The following table summarizes the defect formation energy, outward shift of the neighbours and maximum shift of a host atom calculated for 12 point defects in crystals that contain tellurium, where every calculation used PBE+D3(BJ) in VASP.

```json
[
  {"crystal": "NbWTe2Se2", "crystal structure": "P3m1", "defect": "Nb-on-W antisite, cell of 24 atoms", "defect formation energy (eV)": -1.09, "mean outward shift of neighbours (Å)": 0.028, "max. shift of a host atom (Å)": 0.0},
  {"crystal": "W4Te3Se5", "crystal structure": "P3m1", "defect": "Se-on-W antisite (site 4 of 4), cell of 36 atoms", "defect formation energy (eV)": 3.49, "mean outward shift of neighbours (Å)": 0.179, "max. shift of a host atom (Å)": 0.3},
  {"crystal": "Hf2TeSe3", "crystal structure": "P3m1", "defect": "Se-on-Te antisite, cell of 24 atoms", "defect formation energy (eV)": -0.79, "mean outward shift of neighbours (Å)": -0.041, "max. shift of a host atom (Å)": 0.0},
  {"crystal": "BiSb3Te5Se", "crystal structure": "R3m", "defect": "Se-on-Te antisite (site 2 of 5), cell of 30 atoms", "defect formation energy (eV)": -0.16, "mean outward shift of neighbours (Å)": -0.065, "max. shift of a host atom (Å)": 0.1},
  {"crystal": "TiSnTe2S2", "crystal structure": "P3m1", "defect": "Te vacancy (next to 3 Ti), cell of 23 atoms", "defect formation energy (eV)": 2.35, "mean outward shift of neighbours (Å)": 0.154, "max. shift of a host atom (Å)": 0.2},
  {"crystal": "WMoTeS3", "crystal structure": "P3m1", "defect": "S vacancy (site 5 of 6), cell of 35 atoms", "defect formation energy (eV)": 3.49, "mean outward shift of neighbours (Å)": 0.015, "max. shift of a host atom (Å)": 0.1},
  {"crystal": "ZrMoTeS3", "crystal structure": "P3m1", "defect": "Te-on-Mo antisite, cell of 24 atoms", "defect formation energy (eV)": 4.53, "mean outward shift of neighbours (Å)": 0.141, "max. shift of a host atom (Å)": 0.2},
  {"crystal": "Sb6Te5Se4", "crystal structure": "Cm", "defect": "Sb-on-Te antisite (site 4 of 5), cell of 30 atoms", "defect formation energy (eV)": 0.53, "mean outward shift of neighbours (Å)": -0.106, "max. shift of a host atom (Å)": 0.1},
  {"crystal": "In4TeSe2S", "crystal structure": "P3m1", "defect": "In vacancy (site 2 of 4), cell of 31 atoms", "defect formation energy (eV)": 2.63, "mean outward shift of neighbours (Å)": 0.238, "max. shift of a host atom (Å)": 1.3},
  {"crystal": "WMoTeSe3", "crystal structure": "P3m1", "defect": "Se-on-W antisite (next to 6 Se), cell of 36 atoms", "defect formation energy (eV)": 4.24, "mean outward shift of neighbours (Å)": 0.131, "max. shift of a host atom (Å)": 0.2},
  {"crystal": "Nb2TeS3", "crystal structure": "P3m1", "defect": "Te-on-S antisite (site 3 of 3), cell of 24 atoms", "defect formation energy (eV)": 1.20, "mean outward shift of neighbours (Å)": 0.129, "max. shift of a host atom (Å)": 0.1},
  {"crystal": "BiSbTe3", "crystal structure": "R-3m", "defect": "Te-on-Sb antisite, cell of 30 atoms", "defect formation energy (eV)": 0.81, "mean outward shift of neighbours (Å)": 0.026, "max. shift of a host atom (Å)": 0.1}
]
```

Across the table, the maximum shift of a host atom generally follows the outward shift of the neighbours: where the outward shift of the neighbours is larger, the maximum shift of a host atom is usually larger too. This trend does not hold for every pair, however. Of the Nb-on-W antisite in NbWTe2Se2 and the Se-on-Te antisite in BiSb3Te5Se, the Nb-on-W antisite in NbWTe2Se2 has the larger outward shift of the neighbours (0.028 Å against -0.065 Å), yet its maximum shift of a host atom (0.0 Å) is smaller than that of the Se-on-Te antisite in BiSb3Te5Se (0.1 Å). Averaged over the 3 crystals that contain antimony, the outward shift of the neighbours is -0.048 Å, compared with 0.108 Å for the others. The outward shift of the neighbours is largest for the In vacancy in In4TeSe2S (0.238 Å) and smallest for the Sb-on-Te antisite in Sb6Te5Se4 (-0.106 Å).

The defects are neutral. Their energies refer to the exchange of atoms with the pure elements.